### Results for crystals that contain tungsten: effective electron masses

For 6 crystals that contain tungsten, the table lists effective electron masses. These are calculated values, obtained with optB88-vdW in CP2K. I should mention that the crystal structures were relaxed beforehand with r2SCAN+D3(BJ), not with the method used here. The mean atomic mass isn't a calculated result, of course: it follows directly from the formula.

```
crystal    structure  mean atomic mass (u)  electron mass (mₑ)
WAsBr         P6_3mc                 112.9                0.50
W2TeSe2S          Cm                 114.2                0.52
W3Se2S4           Cm                  93.1                0.58
WMoSe2S2          Cm                  83.6                0.59
WMo3Se2S6       Imm2                  68.5                0.64
W3MoTe2S6         Pm                  91.3                0.66
```

The effective electron mass is largest for W3MoTe2S6, at 0.66 mₑ, and smallest for WAsBr, at 0.50 mₑ. In most cases a higher mean atomic mass goes with a smaller effective electron mass, although there are exceptions.

There are exceptions, such as W2TeSe2S compared with WAsBr. The mean atomic mass is higher for W2TeSe2S, at 114.2 u rather than 112.9 u, and yet the effective electron mass is larger, at 0.52 mₑ rather than 0.50 mₑ. The mean effective electron mass is 0.63 mₑ for the 3 crystals that contain molybdenum and 0.53 mₑ for all the others.